We begin with a table of 10 crystals of two elements and their electron–phonon coupling constant, density of states near the Fermi level and phonon-limited resistivity at 300 K. The values come from calculations with PBEsol, carried out in the unnamed code.

```
crystal	structure	electron–phonon coupling λ	DOS within 0.2 eV of the Fermi level (states/eV per atom)	resistivity from phonons at 300 K (μΩ cm)
CuAg	Pmmn	0.198	0.30	3
Cu3Au	Pmm2	0.190	0.31	3
Ta3Sb	Pm-3n	0.326	0.35	56
ScSi2	Cmcm	0.377	0.36	15
AlNi	R-3m	0.192	0.39	5
Ni2B	I4/mcm	0.198	0.60	8
Ti2Mo3	R-3m	0.566	0.94	27
Ti3W5	R32	0.623	1.10	138
AuPd3	Pmm2	0.390	1.72	18
Pt3Rh	Cmmm	0.533	1.81	10
```

Of all the crystals listed, Ti3W5 has the largest electron–phonon coupling constant, at 0.623. The smallest electron–phonon coupling constant belongs to Cu3Au, at 0.190. There is a tendency in the table for the phonon-limited resistivity at 300 K to be higher where the electron–phonon coupling constant is larger. An exception is Pt3Rh. Its electron–phonon coupling constant (0.533) is larger than that of Ta3Sb (0.326), while its phonon-limited resistivity at 300 K (10 μΩ cm) is lower than that of Ta3Sb (56 μΩ cm).